## Calculated minimum direct gaps of crystals that contain oxygen

What follows is a table of minimum direct gaps for 10 crystals that contain oxygen, computed with GPAW 26.7.0 at the HSE06@PBE level. The crystal structures used here had already been relaxed with r2SCAN before these calculations were run. The mean atomic mass listed here follows from the formula and is therefore independent of the calculations.

```
crystal,structure,minimum direct gap (eV),mean atomic mass (u)
Mg7CdO8,P3m1,2.6,25.66
GeO2,Cc,5.5,34.88
Na3BiO4,I-42m,3.2,42.74
Sr3Zr2HfO9,P4/mmm,5.6,51.19
Na2CdSiO4,C222_1,4.2,31.31
KCdCO3F,P-6m2,3.8,32.93
WPb2O5,C2/m,4.4,84.78
NaSbO3,R-3,4.9,38.55
Hf2NbIrO8,Cmm2,2.4,64.17
Tl2CO3,C2/m,3.7,78.13
```

No clear trend connects the minimum direct gap with the mean atomic mass here. Among the crystals listed, the largest minimum direct gap belongs to Sr3Zr2HfO9 (5.6 eV) and the smallest minimum direct gap to Hf2NbIrO8 (2.4 eV).

The calculations say nothing about whether each of these crystals can be made, and a number of them exist only on paper.